Crystals that contain molybdenum compared by volume per atom and density

Using SevenNet-0+D3(BJ) in SevenNet 0.13.0, volume per atom and density were calculated for 12 crystals that contain molybdenum, and the table gives the results. Mean atomic masses are taken from the formula and are not results of the calculations.

```json
[
  {"crystal": "Mo2TeSe3 (P-3m1)", "mean atomic mass (u)": 93, "volume per atom (Å³)": 21.2, "density (g/cm³)": 7.27},
  {"crystal": "MoS2 (R3m)", "mean atomic mass (u)": 53, "volume per atom (Å³)": 17.1, "density (g/cm³)": 5.17},
  {"crystal": "W3MoS8 (P-6m2)", "mean atomic mass (u)": 75, "volume per atom (Å³)": 17.3, "density (g/cm³)": 7.25},
  {"crystal": "MoS2 (P6_3/mmc)", "mean atomic mass (u)": 53, "volume per atom (Å³)": 17.0, "density (g/cm³)": 5.21},
  {"crystal": "MoSeS (P-6m2)", "mean atomic mass (u)": 69, "volume per atom (Å³)": 18.6, "density (g/cm³)": 6.16},
  {"crystal": "WMoSe2S2 (P-6m2)", "mean atomic mass (u)": 84, "volume per atom (Å³)": 18.6, "density (g/cm³)": 7.46},
  {"crystal": "MoTeS (P-3m1)", "mean atomic mass (u)": 85, "volume per atom (Å³)": 20.0, "density (g/cm³)": 7.06},
  {"crystal": "Mo2TeSe3 (P3m1)", "mean atomic mass (u)": 93, "volume per atom (Å³)": 21.2, "density (g/cm³)": 7.26},
  {"crystal": "WMoTe2Se2 (P3m1)", "mean atomic mass (u)": 115, "volume per atom (Å³)": 22.4, "density (g/cm³)": 8.55},
  {"crystal": "MoSe2 (P6_3/mmc)", "mean atomic mass (u)": 85, "volume per atom (Å³)": 20.1, "density (g/cm³)": 6.99},
  {"crystal": "Mo2Se3S (C2/m)", "mean atomic mass (u)": 77, "volume per atom (Å³)": 19.5, "density (g/cm³)": 6.54},
  {"crystal": "WMoSe4 (P-6m2)", "mean atomic mass (u)": 99, "volume per atom (Å³)": 20.1, "density (g/cm³)": 8.20}
]
```

The volume per atom is largest for WMoTe2Se2 (22.4 Å³) and smallest for MoS2 (P6_3/mmc) (17.0 Å³). As a rule, a larger volume per atom goes with a higher mean atomic mass in this table. Against the trend, the mean atomic mass of Mo2TeSe3 (P-3m1) (93 u) is lower than that of WMoSe4 (99 u), even though the volume per atom of Mo2TeSe3 (P-3m1) is larger, 21.2 Å³ against 20.1 Å³. A mean volume per atom of 18.3 Å³ belongs to the 7 crystals that contain sulfur. For the remaining crystals it is 21.0 Å³.